We calculated the densities of states near the Fermi level of 12 crystals that contain germanium with r2SCAN+D3(BJ), using GPAW, and list them in the following table. All calculations used structures relaxed beforehand with r2SCAN. The mean atomic mass is taken from the formulas. It is not an output of the calculations.

```
crystal     structure  mean atomic mass (u)  DOS within 0.2 eV of the Fermi level (states/eV per atom)
GeO2         fluorite                  34.9                                                      0.026
GeC         rock salt                  42.3                                                      0.396
SiGe2C          P-4m2                  46.3                                                      0.041
Ge3C            P-4m2                  57.5                                                      0.058
SrZn2Ge2       I4/mmm                  72.7                                                      0.178
Ge3Sn            P3m1                  84.1                                                      0.045
Si2GeSn5           Cm                  90.3                                                      0.012
BaGe2       CdI2 type                  94.2                                                      0.105
GeSn      zinc blende                  95.7                                                      0.014
GeSn         wurtzite                  95.7                                                      0.018
GeSn        NiAs type                  95.7                                                      0.484
Si2GePb5           Cm                 145.6                                                      0.158
```

Of all entries, GeSn (NiAs type) has the highest density of states near the Fermi level, at 0.484 states/eV per atom, and Si2GeSn5 the lowest density of states near the Fermi level, at 0.012 states/eV per atom. Within these crystals, the mean atomic mass gives little guide to the density of states near the Fermi level.